For 18 crystals that contain silicon, the table gives the formation energy and volume per atom that UPET yields at the PET-OMat-S level.

```
crystal         structure  formation energy (eV/atom)  volume per atom (Å³)
Si2C                Fd-3m                       0.678                  11.3
Si5Ge4Sn3C4            Pm                       0.391                  17.6
NbSi3N4             Pm-3m                       0.173                  10.2
SiSn3                P3m1                       0.123                  32.3
NbCrSiC               R3m                      -0.214                  12.7
Co2Si        antifluorite                      -0.220                  12.2
ZrSiC2                 Pm                      -0.258                  12.0
Ni6SiSe2             I4mm                      -0.319                  13.0
VSi                  Amm2                      -0.345                  13.2
TiIrSi4              R-3m                      -0.379                  15.9
TiWSi2             Pmc2_1                      -0.393                  14.5
HfWSi                Ima2                      -0.401                  16.4
CoNi2Si6            P-3m1                      -0.407                  13.1
SrGaSi               Pmna                      -0.416                  24.1
IrRuSiGe           Pmn2_1                      -0.440                  14.6
CoNiSi2              P4mm                      -0.451                  11.5
Mn4FeRh7Si4         P-43m                      -0.546                  13.1
ZrCo6Si5Ge           P6mm                      -0.563                  12.2
```

- We find no clear link between the volume per atom and the formation energy in this set.
- Despite a similar volume per atom, 11.3 Å³ for Si2C and 11.5 Å³ for CoNiSi2, the two differ clearly in the formation energy: 0.678 eV/atom against -0.451 eV/atom.
- At 32.3 Å³, the volume per atom of SiSn3 exceeds that of every other crystal here, and at 10.2 Å³, the volume per atom of NbSi3N4 falls below all the rest.

Some of these crystals exist only on paper, and calculations like these do not reveal whether every one of them can be made.